This table gives the minimum optical phonon frequency and Debye temperature of 10 crystals that contain zinc. The values are results of calculations with PBEsol in VASP 6.6.1.

```
crystal        structure  min. optical phonon at Γ (cm⁻¹)  elastic Debye temperature (K)
ZnAlCo      half-Heusler                            216.9                          333.6
ZnInAgTe3             Cm                             29.3                          178.4
ZnSe            P4_2/mnm                             26.3                          224.2
Na2Zn2SeC           P4mm                             65.1                          282.9
ZnSiCS              P3m1                            119.4                          625.4
Zn2TeSe           Pmn2_1                             42.4                          242.5
ZnIn2SnO6             R3                            112.0                          417.9
Zn2Cd2TeS3           R3m                             24.2                          222.9
ZnCd2HgSe4         P-4m2                             21.0                          186.5
CaZn2SeS2           Imm2                             41.8                          199.2
```

The minimum optical phonon frequency reaches its maximum for ZnAlCo and its minimum for ZnCd2HgSe4. The two values are 216.9 cm⁻¹ and 21.0 cm⁻¹. On the whole, the minimum optical phonon frequency is higher where the Debye temperature is higher. This is a tendency, not a law. ZnSe is an exception. Its Debye temperature is higher than that of CaZn2SeS2 (224.2 K against 199.2 K). Yet its minimum optical phonon frequency, 26.3 cm⁻¹, is lower than that of CaZn2SeS2, 41.8 cm⁻¹. Another exception appears when Zn2Cd2TeS3 is compared with ZnInAgTe3. Zn2Cd2TeS3 has a higher Debye temperature (222.9 K against 178.4 K). Its minimum optical phonon frequency is still lower (24.2 cm⁻¹ against 29.3 cm⁻¹). On average, the minimum optical phonon frequency is 39.3 cm⁻¹ for the 5 crystals that contain selenium, and 100.4 cm⁻¹ for the rest.